Crystals that contain rubidium and their effective hole mass, band gap and effective electron mass

Below you will find 6 crystals that contain rubidium. Their effective hole mass, band gap and effective electron mass were computed with r2SCAN in GPAW. All structures used here were first relaxed with PBE. The mean atomic mass does not come out of the calculations but follows from the chemical formula.

```json
[
  {"crystal": "CsRbPtCl6 (F-43m)", "mean atomic mass (u)": 69.57, "hole mass (mₑ)": 3.484, "band gap (eV)": 2.272, "electron mass (mₑ)": 0.96},
  {"crystal": "RbLuS2 (R-3m)", "mean atomic mass (u)": 81.14, "hole mass (mₑ)": 0.541, "band gap (eV)": 2.733, "electron mass (mₑ)": 0.51},
  {"crystal": "CsRbMg2Cl6 (P-6m2)", "mean atomic mass (u)": 47.97, "hole mass (mₑ)": 2.130, "band gap (eV)": 5.779, "electron mass (mₑ)": 0.40},
  {"crystal": "CsRbLi4I6 (C2/m)", "mean atomic mass (u)": 83.96, "hole mass (mₑ)": 0.791, "band gap (eV)": 4.280, "electron mass (mₑ)": 0.33},
  {"crystal": "CsRbSn2Br6 (P4/mmm)", "mean atomic mass (u)": 93.52, "hole mass (mₑ)": 0.072, "band gap (eV)": 0.763, "electron mass (mₑ)": 0.14},
  {"crystal": "RbSnBr3 (cubic perovskite)", "mean atomic mass (u)": 88.78, "hole mass (mₑ)": 0.067, "band gap (eV)": 0.723, "electron mass (mₑ)": 0.14}
]
```

Crystals with a larger effective electron mass tend to have a lower mean atomic mass, though not in every case. The tendency does not hold for CsRbPtCl6 and CsRbMg2Cl6. The effective electron mass of CsRbPtCl6 is 0.96 mₑ and that of CsRbMg2Cl6 is 0.40 mₑ, but the mean atomic mass of CsRbPtCl6 (69.57 u) is higher than that of CsRbMg2Cl6 (47.97 u).